# Calculated lattice parameter a and formation energy of crystals with the antifluorite structure

This table lists the lattice parameter a and formation energy of 7 crystals with the antifluorite structure, which I calculated with vdW-DF-C09 in SIESTA 5.4.2.

| crystal | a (Å) | formation energy (eV/atom) |
|---|---|---|
| Na2S | 6.5398 | -1.2374 |
| K2S | 7.3290 | -1.3179 |
| Ti2Ni | 5.7657 | 0.0890 |
| Mg2Si | 6.3704 | -0.1603 |
| Fe2Ni | 5.4013 | 0.6132 |
| Cd2Si | 6.3959 | 0.2338 |
| Hf2Ni | 6.1284 | 0.0209 |

On the whole, a higher formation energy goes with a smaller lattice parameter a in this table. This does not hold for Cd2Si and Hf2Ni: Cd2Si has the higher formation energy of the two, 0.2338 eV/atom against 0.0209 eV/atom, and still the larger lattice parameter a, 6.3959 Å against 6.1284 Å.

Averaged over the 3 crystals that contain nickel, the lattice parameter a is 5.7651 Å. For the rest it is 6.6588 Å. The lattice parameter a ranges from 5.4013 Å for Fe2Ni up to 7.3290 Å for K2S.